Calculated density of states near the Fermi level and net spin moment per atom for crystals that contain copper

I ran r2SCAN calculations in VASP for 9 crystals that contain copper, and the table gives the resulting density of states near the Fermi level and net spin moment per atom. The mean atomic mass was derived from the formula rather than from the runs.

| crystal | structure | mean atomic mass (u) | DOS within 0.2 eV of the Fermi level (states/eV per atom) | net moment per atom (μB) |
|---|---|---|---|---|
| Ti2Cu5AgW2 | P4mm | 88.90 | 0.43 | 0.1 |
| Co4NiCu2Ir | P2/m | 76.72 | 0.93 | 1.1 |
| AlGaCo2Cu2Ru2 | P4mm | 67.98 | 0.72 | 0.5 |
| Nd2CuO4 | I4/mmm | 59.43 | 1.24 | 0.8 |
| Ti2Cu3 | I4/mmm | 57.27 | 0.54 | 0.3 |
| NiCu2SnS4 | I-4 | 54.09 | 0.46 | 0.2 |
| Al2Co3Ni2Cu3 | Pm | 53.88 | 0.67 | 0.7 |
| VZnCu2S4 | I-4 | 46.46 | 0.31 | 0.1 |
| Al5CoCu3 | P2/m | 42.72 | 0.31 | 0.2 |

- There was a general tendency for a higher density of states near the Fermi level to go with a larger net spin moment per atom.
- This did not hold for Ti2Cu5AgW2 compared with Al5CoCu3. With a higher density of states near the Fermi level of 0.43 states/eV per atom against 0.31 states/eV per atom, Ti2Cu5AgW2 still had a smaller net spin moment per atom, 0.1 μB against 0.2 μB.
- For the 3 crystals that contain nickel, the net spin moment per atom averaged 0.7 μB, compared with 0.3 μB for the remaining ones.